Minimum optical phonon frequency and Young's modulus of crystals of three elements

For this exercise I calculated the minimum optical phonon frequency and Young's modulus of 11 crystals of three elements with PET-OMAD-S, running UPET 0.3.1, and collected the results in the table below. Only the mean atomic mass is not a calculated result here. The formula determines it.

\begin{tabular}{lrrr}
\hline
crystal & min. optical phonon at Γ (cm⁻¹) & Young's modulus (GPa) & mean atomic mass (u) \\
\hline
WSi3O8 (Cmmm) & 186 & 401.2 & 33.01 \\
W3MoSi8 (P2/m) & 144 & 396.2 & 72.68 \\
Mo6SnPb (Pm-3) & 96 & 272.3 & 112.70 \\
Cu3Ag2Pt (Cm) & 65 & 132.8 & 100.24 \\
PdPtSi (Amm2) & 44 & 132.4 & 109.86 \\
MgCuSn (half-Heusler) & 161 & 92.9 & 68.85 \\
InAg2Au (P-3m1) & 59 & 83.0 & 131.88 \\
BeHgS2 (R3m) & 64 & 78.7 & 68.43 \\
TaSi5Ge6 (C2) & 60 & 72.5 & 63.10 \\
SnPbSe2 (R-3m) & 35 & 57.5 & 120.96 \\
LiScTe4 (P2\_1/c) & 23 & 42.8 & 93.72 \\
\hline
\end{tabular}

Crystals with a higher Young's modulus mostly have a higher minimum optical phonon frequency as well. There are exceptions, such as PdPtSi and BeHgS2: PdPtSi has the higher Young's modulus (132.4 GPa against 78.7 GPa), yet its minimum optical phonon frequency is lower (44 cm⁻¹ against 64 cm⁻¹). Of all entries, WSi3O8 has the highest Young's modulus, at 401.2 GPa, and LiScTe4 the lowest, at 42.8 GPa.